For 11 crystals of space group R-3, linear thermal expansion coefficient at 300 K, elastic constant C12 and shear modulus were computed at the PBEsol level using VASP and are summarized in the table.

```
crystal    linear thermal expansion at 300 K (×10⁻⁶/K)  C12 (GPa)  shear modulus (GPa)
MgSiO3                                               7      147.2                125.8
CaMgSi2O6                                            7       90.9                 77.7
CaTiO3                                               7      133.7                 63.1
CaSnB2O6                                             5       93.1                 60.5
CdSnO3                                               7      138.1                 45.4
KSbO3                                               12       81.5                 34.2
MgGeS3                                              11       64.2                 33.7
MgPdF6                                              21       −0.1                 29.7
MgTiSe3                                             15       44.2                 27.3
MgGeSe3                                             13       54.3                 21.4
CdPtF6                                              16       12.2                 15.4
```

The shear modulus of MgSiO3, 125.8 GPa, is the maximum of the set. The minimum, 15.4 GPa, belongs to CdPtF6. The data show a general trend of elastic constant C12 rising with shear modulus.

CaMgSi2O6 deviates from this trend: its shear modulus (77.7 GPa) exceeds that of CdSnO3 (45.4 GPa), yet its elastic constant C12 (90.9 GPa) is lower than that of CdSnO3 (138.1 GPa). MgPdF6 and MgGeSe3 also depart from the trend. MgPdF6 has the higher shear modulus (29.7 GPa against 21.4 GPa), but its elastic constant C12 is lower than that of MgGeSe3 (−0.1 GPa against 54.3 GPa).